## Table of density and volume per atom for crystals that contain oxygen

This table contains 11 crystals that contain oxygen. For each, the density and volume per atom were calculated with PET-OMat-S in UPET.

```
crystal,structure,density (g/cm³),volume per atom (Å³)
KScTaBiO6,P4mm,5.87,16.1
ZrHfGe2O6,Pmm2,5.98,14.2
CdTiO3,Pna2_1,6.02,11.5
BiPO4,Cmcm,6.06,13.9
SrNdCoO4,I4mm,6.64,12.7
TaVO4,Pmmm,7.06,11.6
KBaHf2O6,Fm-3m,7.11,14.7
Gd2CuO4,I4/mmm,8.05,13.0
Hf3VO8,Immm,8.15,12.1
TaHO3,R3c,8.38,9.1
InHgO2,R-3m,8.67,16.6
```

The density and the volume per atom appear unrelated in these data. The density follows from two quantities: mean atomic mass in u and volume per atom in Å³. Their ratio, times 1.6605, is the density in g/cm³. The density ranges from 5.87 g/cm³ for KScTaBiO6 to 8.67 g/cm³ for InHgO2.